Calculations with LDA in Quantum ESPRESSO gave the density and band gap shown below for 16 crystals that contain arsenic. LDA usually gives volumes slightly smaller than measured, and so densities slightly too high. These calculations do not show whether all of these crystals can be made. Some exist only on paper.

| crystal | structure | density (g/cm³) | band gap (eV) |
|---|---|---|---|
| Hf2Ru2AsP | P-6 | 12.294 | 0.000 |
| Mo4As3P | C2 | 8.713 | 0.000 |
| NbFeAs | half-Heusler | 8.469 | 0.534 |
| Cr2As | P4/nmm | 8.026 | 0.000 |
| La2SbAs | P4/mmm | 6.476 | 0.000 |
| GaInSbAs | P3m1 | 5.731 | 0.000 |
| InAsO4 | Cmcm | 5.579 | 1.718 |
| Ga3SbAsP | Imm2 | 5.269 | 0.288 |
| AlAs | NiAs type | 4.785 | 0.000 |
| GaSb2AsP2 | P3m1 | 4.739 | 0.000 |
| Al2InAs3 | Imm2 | 4.563 | 1.050 |
| BaMg2As2 | P-3m1 | 4.344 | 0.989 |
| B2AsP | P-4m2 | 4.292 | 0.733 |
| Al2SbAs | Pmn2_1 | 4.126 | 0.749 |
| Al6As5P | P3m1 | 3.574 | 1.251 |
| Al3AsP2 | P3m1 | 2.900 | 1.193 |

Most crystals with a larger band gap show a lower density. One exception is InAsO4 against B2AsP: InAsO4 has the larger band gap (1.718 eV against 0.733 eV), yet its density is higher (5.579 g/cm³ against 4.292 g/cm³). The comparison of NbFeAs with AlAs gives another exception. The values of band gap are 0.534 eV for NbFeAs and 0.000 eV for AlAs, and those of density are 8.469 g/cm³ and 4.785 g/cm³. The band gap of NbFeAs is thus larger, while its density is higher.